The table below lists the net spin moments per atom of 16 crystals that contain nitrogen, which we calculate with PBE in Quantum ESPRESSO. The crystal structures come from an earlier relaxation with PBEsol. The mean atomic mass is given by the formula and is not a calculated result.

```
crystal	structure	mean atomic mass (u)	net moment per atom (μB)
Ca3FeN3	P6_3/m	31	0.00
Fe3N4	Fd-3m	32	0.41
CrN	rock salt	33	1.04
Ti3CrMo2N6	P-6	39	0.04
Mn2NCl	P-4m2	40	1.28
HfV7N8	P2/m	40	0.02
Mg2VBiN4	I-4m2	46	0.14
Co3Ni3N2	P321	48	0.26
Sr3FeN3	P6_3/m	52	0.00
GaCo3N	Pm-3m	52	0.50
Zr3HfCr2N6	P-62m	53	0.21
Mn3PdN	Pm-3m	57	1.79
MnCdSn2P2N2	P3m1	62	0.25
HfCrNO	R3m	65	0.25
Hf2Nb2CrN5	I4/mmm	66	0.22
Hf2CrCN2	I4mm	75	0.44
```

We find no clear connection between the net spin moment per atom and the mean atomic mass of these crystals. Splitting the table, we find a mean net spin moment per atom of 1.11 μB for the 3 crystals that contain manganese and of 0.27 μB for the rest.